Listed here are 10 crystals that contain lead together with their transverse speed of sound, formation energy and longitudinal speed of sound, each obtained from a PBE calculation in GPAW 26.7.0.

| crystal | structure | transverse speed of sound (km/s) | formation energy (eV/atom) | longitudinal speed of sound (km/s) |
|---|---|---|---|---|
| PbSe | rock salt | 1.84 | -0.5623 | 3.223 |
| Ge2PbTe3 | P-3m1 | 2.23 | -0.1675 | 3.624 |
| Pb6SeS5 | C2/m | 1.99 | -0.5476 | 3.499 |
| Si6SnPb | R3m | 3.13 | 0.2164 | 5.341 |
| GePbSe2 | P4/mmm | 2.17 | -0.3172 | 3.734 |
| Ge3Pb | Cmcm | 2.02 | 0.1433 | 3.553 |
| MoGePbO6 | P312 | 2.39 | -1.6485 | 4.779 |
| CaTi2PbO6 | Pmm2 | 2.73 | -2.7018 | 4.816 |
| Cs2GePbI6 | P4/m | 1.27 | -1.0551 | 2.366 |
| Mg2PbO4 | spinel | 2.91 | -1.9194 | 5.643 |

- The transverse speed of sound is highest for Si6SnPb and lowest for Cs2GePbI6, with values of 3.13 km/s and 1.27 km/s.
- Taken as a whole, the table shows a tendency for the longitudinal speed of sound to be higher in crystals whose transverse speed of sound is higher.
- Not every pair follows the pattern. For Ge2PbTe3 and GePbSe2, the transverse speeds of sound are 2.23 km/s and 2.17 km/s, so Ge2PbTe3 has the higher transverse speed of sound, yet the longitudinal speeds of sound are 3.624 km/s and 3.734 km/s, and the longitudinal speed of sound of Ge2PbTe3 is the lower one.
- For the 3 crystals in the table that contain oxygen, the mean transverse speed of sound comes to 2.68 km/s. The remaining crystals have a mean of 2.09 km/s.